Sheets that contain oxygen: energy above the bulk and ionisation energy

Below you will find 15 sheets that contain oxygen, together with their energy above the bulk and ionisation energy. These numbers were calculated using the unnamed code and rVV10.

| crystal | form | energy above the bulk (J/m²) | ionisation energy (eV) |
|---|---|---|---|
| AgNO2 | single layer | 0.567 | 6.504 |
| SnO | 4 layers | 0.404 | 5.068 |
| BiBrO | single layer | 0.372 | 7.432 |
| Tl2O | 2 layers | 0.439 | 4.882 |
| CrClO | 3 layers | 0.305 | 5.864 |
| ZnMoO4 | 2 layers | 0.446 | 7.694 |
| SnPbO2 | single layer | 0.477 | 4.816 |
| Al2Si4O11 | 2 layers | 0.262 | 7.074 |
| MgH2O2 | 4 layers | 0.568 | 4.609 |
| VMoO5 | single layer | 0.643 | 5.911 |
| HfW2O8 | single layer | 0.544 | 9.005 |
| WMoO6 | 2 layers | 0.470 | 8.849 |
| AuHO2 | 2 layers | 0.454 | 6.676 |
| CaCl2O4 | single layer | 0.361 | 5.033 |
| PdPtTe4O10 | 2 layers | 0.914 | 4.546 |

For these crystals, the ionisation energy and the energy above the bulk do not appear to be related in any clear way. The ionisation energy of MgH2O2 is 4.609 eV, very close to the 4.546 eV of PdPtTe4O10. Their energy above the bulk, on the other hand, is quite different, at 0.568 J/m² and 0.914 J/m². The highest energy above the bulk in this table is that of PdPtTe4O10, 0.914 J/m², while the lowest is that of Al2Si4O11, 0.262 J/m².